This table holds the change in volume per atom, substitution energy and distance to the site's neighbours of 13 point defects in crystals that contain aluminium. All values were computed in UPET at the PET-MAD-S 1.6 level.

```json
[
  {"crystal": "TiAl3Cu", "crystal structure": "P3m1", "defect": "Rh-doped, cell of 30 atoms", "change in volume (%)": 0.8, "substitution energy (eV)": -1.39, "mean distance to neighbours (Å)": 2.674},
  {"crystal": "TaAl5CuW", "crystal structure": "P4/mmm", "defect": "Zn-doped, cell of 32 atoms", "change in volume (%)": 0.3, "substitution energy (eV)": -0.58, "mean distance to neighbours (Å)": 2.759},
  {"crystal": "TiTaAl6", "crystal structure": "Cmmm", "defect": "Zr-doped, cell of 32 atoms", "change in volume (%)": 1.4, "substitution energy (eV)": -0.16, "mean distance to neighbours (Å)": 2.861},
  {"crystal": "AlPd", "crystal structure": "P2_13", "defect": "Si-doped, cell of 32 atoms", "change in volume (%)": -0.3, "substitution energy (eV)": 0.65, "mean distance to neighbours (Å)": 2.560},
  {"crystal": "Hf3TiAl2C2", "crystal structure": "P3m1", "defect": "W-doped, cell of 32 atoms", "change in volume (%)": -0.6, "substitution energy (eV)": 1.01, "mean distance to neighbours (Å)": 2.126},
  {"crystal": "Al4Ga2AsP5", "crystal structure": "Cm", "defect": "Sn-doped, cell of 36 atoms", "change in volume (%)": 1.2, "substitution energy (eV)": 1.46, "mean distance to neighbours (Å)": 2.523},
  {"crystal": "TiAl6Pt2", "crystal structure": "I4/mmm", "defect": "Cd-doped, cell of 36 atoms", "change in volume (%)": 1.0, "substitution energy (eV)": 1.57, "mean distance to neighbours (Å)": 2.665},
  {"crystal": "Ti4AlInC2", "crystal structure": "P-6m2", "defect": "B-doped, cell of 32 atoms", "change in volume (%)": 0.8, "substitution energy (eV)": 1.59, "mean distance to neighbours (Å)": 2.165},
  {"crystal": "Al2GaP3", "crystal structure": "C222", "defect": "Sn-doped, cell of 24 atoms", "change in volume (%)": 1.8, "substitution energy (eV)": 1.59, "mean distance to neighbours (Å)": 2.501},
  {"crystal": "Al4Ga2As5P", "crystal structure": "Cm", "defect": "Si-doped, cell of 36 atoms", "change in volume (%)": 0.1, "substitution energy (eV)": 1.98, "mean distance to neighbours (Å)": 2.393},
  {"crystal": "Al3As2P", "crystal structure": "Imm2", "defect": "Ge-doped, cell of 30 atoms", "change in volume (%)": 0.4, "substitution energy (eV)": 2.12, "mean distance to neighbours (Å)": 2.405},
  {"crystal": "AlGa2AsN2", "crystal structure": "P3m1", "defect": "Cd-doped, cell of 24 atoms", "change in volume (%)": 3.0, "substitution energy (eV)": 2.38, "mean distance to neighbours (Å)": 2.240},
  {"crystal": "AlB2", "crystal structure": "P6/mmm", "defect": "Ga-doped, cell of 72 atoms", "change in volume (%)": 2.4, "substitution energy (eV)": 3.61, "mean distance to neighbours (Å)": 1.950}
]
```

The highest substitution energy in the set belongs to Ga-doped AlB2 at 3.61 eV, the lowest to Rh-doped TiAl3Cu at -1.39 eV. On the whole, the distance to the site's neighbours falls as the substitution energy rises: where the substitution energy is higher, the distance to the site's neighbours tends to be smaller. One case against the tendency: Ge-doped Al3As2P has a substitution energy of 2.12 eV and W-doped Hf3TiAl2C2 one of 1.01 eV, but the distance to the site's neighbours of Ge-doped Al3As2P (2.405 Å) is larger than that of W-doped Hf3TiAl2C2 (2.126 Å). The defects are neutral, and their energies are for atoms exchanged with the pure elements.